Electron affinity, minimum direct gap and ionisation energy of single layers

This table covers electron affinity, minimum direct gap and ionisation energy for 7 single layers. The numbers come from calculations. They were run in VASP with rev-vdW-DF2.

| crystal | electron affinity (eV) | minimum direct gap (eV) | ionisation energy (eV) |
|---|---|---|---|
| Bi | 3.764 | 0.5 | 4.3 |
| WS3 | 4.859 | 1.1 | 5.9 |
| WSe2 | 3.698 | 1.6 | 5.3 |
| AuBr | 3.722 | 1.8 | 5.5 |
| WS2 | 4.015 | 1.9 | 5.9 |
| WO2 | 5.258 | 1.9 | 6.7 |
| SiH | 3.088 | 2.4 | 5.3 |

Compare the electron affinity with the ionisation energy. Crystals with a larger electron affinity mostly have a higher ionisation energy too. This is a tendency, not a rule. An exception is Bi compared with WSe2. Its electron affinity is larger: 3.764 eV versus 3.698 eV. Its ionisation energy is lower: 4.3 eV versus 5.3 eV. 4 of the crystals contain tungsten. Their mean electron affinity is 4.457 eV. For the others it is 3.525 eV. The top value of the electron affinity belongs to WO2: 5.258 eV. The bottom value belongs to SiH: 3.088 eV.